# A table of minimum optical phonon frequency, elastic constant C11, lattice parameter a and transverse speed of sound for crystals of space group Pm-3

In this section we turn to 12 crystals of space group Pm-3, whose minimum optical phonon frequency, elastic constant C11, lattice parameter a and transverse speed of sound were calculated with SevenNet-l3i5 using SevenNet and are set out in the table below.

```
crystal  min. optical phonon at Γ (cm⁻¹)  C11 (GPa)  a (Å)  transverse speed of sound (km/s)
Ta6InSn                            51.68     277.78  5.334                             1.678
Ti6InSn                            65.91     183.87  5.243                             2.075
Ta6AlSi                            78.84     304.66  5.159                             2.231
InW6Sn                             87.10     334.98  5.147                             1.924
Ta6FeNi                            85.19     346.57  5.121                             2.114
FeNiW6                             46.57     435.98  4.948                             2.288
V6NiSn                            128.09     185.41  4.820                             2.202
V6FePd                            144.10     259.34  4.731                             2.748
V6FePt                            111.15     284.61  4.718                             2.502
V6AlP                             157.57     229.42  4.697                             2.892
V6NiSi                            156.03     248.61  4.677                             2.960
Cr6FeNi                           122.43     346.94  4.513                             2.975
```

The minimum optical phonon frequency broadly moves against the lattice parameter a, so that crystals whose lattice parameter a is larger tend to have a minimum optical phonon frequency that is lower. The tendency does not hold everywhere. Compared with FeNiW6, Ta6AlSi has the larger lattice parameter a (5.159 Å against 4.948 Å) but a minimum optical phonon frequency that is higher, 78.84 cm⁻¹ against 46.57 cm⁻¹.

Of the crystals listed, V6AlP has the highest minimum optical phonon frequency, 157.57 cm⁻¹, and FeNiW6 the lowest, at 46.57 cm⁻¹. A mean minimum optical phonon frequency of 139.39 cm⁻¹ is found for the 5 crystals that contain vanadium, and of 76.82 cm⁻¹ for the rest.